For 12 crystals that contain silver, we calculated the formation energy and minimum direct gap with PBEsol, using GPAW. The results are collected in the table below.

| crystal | structure | formation energy (eV/atom) | minimum direct gap (eV) |
|---|---|---|---|
| KAgB2H8 | P3m1 | -0.099 | 3.164 |
| NaAgCl2 | R-3m | -1.129 | 2.477 |
| Ag6ICl5 | Cmmm | -0.388 | 2.236 |
| AgSbO2 | C2/m | -0.809 | 1.773 |
| SrAgTeF | P4/nmm | -1.942 | 1.317 |
| CuAg3S2 | Ibam | -0.027 | 1.306 |
| AgBiTeSe | R3m | -0.072 | 0.886 |
| LiAgS2 | Pnnm | -0.432 | 0.808 |
| AgNbO3 | P4/mbm | -1.884 | 0.795 |
| BaAg2Se2 | I4/mmm | -0.860 | 0.680 |
| YZnAgP2 | P3m1 | -0.723 | 0.658 |
| MgAg2GeTe4 | I-4 | -0.217 | 0.220 |

Sorting by the minimum direct gap does not put the formation energy in any recognisable order here. LiAgS2 and AgNbO3 have nearly the same minimum direct gap (0.808 eV and 0.795 eV), but clearly different formation energy: -0.432 eV/atom against -1.884 eV/atom. CuAg3S2 has the highest formation energy in the table, -0.027 eV/atom, and SrAgTeF the lowest, -1.942 eV/atom.